### Crystals that contain nickel compared by density of states near the Fermi level and maximum atomic spin moment

This table brings together 13 crystals that contain nickel and their density of states near the Fermi level and maximum atomic spin moment. The numbers come from rSCAN calculations run in VASP. The crystal structures had been relaxed beforehand with r2SCAN.

| crystal | structure | DOS within 0.2 eV of the Fermi level (states/eV per atom) | max. spin moment of an atom (μB) |
|---|---|---|---|
| Fe2Ni | CdI2 type | 0.9 | 2.9 |
| MnFeNiPt | P4mm | 0.8 | 4.0 |
| Co2Ni | CdI2 type | 0.9 | 1.8 |
| NiBiO3 | R3m | 0.1 | 1.0 |
| CoNi | NiAs type | 1.0 | 1.9 |
| Ni7Sb | Fm-3m | 1.2 | 0.9 |
| Fe5Co2Ni2Pt | P4mm | 0.7 | 3.2 |
| Fe5Ni2Pd2Pt | P4mm | 0.7 | 3.2 |
| Mn2Ni5Pt | P4/mmm | 0.5 | 3.7 |
| FeCoNiPt | P4mm | 0.6 | 3.2 |
| FeNi2Ir3Si3 | P3m1 | 0.5 | 2.5 |
| CoNi2Ir3Si3 | P3m1 | 0.5 | 1.4 |
| TiFeNiPt | P4mm | 0.8 | 3.0 |

Looking down the maximum atomic spin moment column, the largest value belongs to MnFeNiPt (4.0 μB) and the smallest to Ni7Sb (0.9 μB). The density of states near the Fermi level does not follow the maximum atomic spin moment in any obvious way across this set of crystals. The mean maximum atomic spin moment is 3.4 μB among the 6 crystals that contain platinum, compared with 1.8 μB among the rest.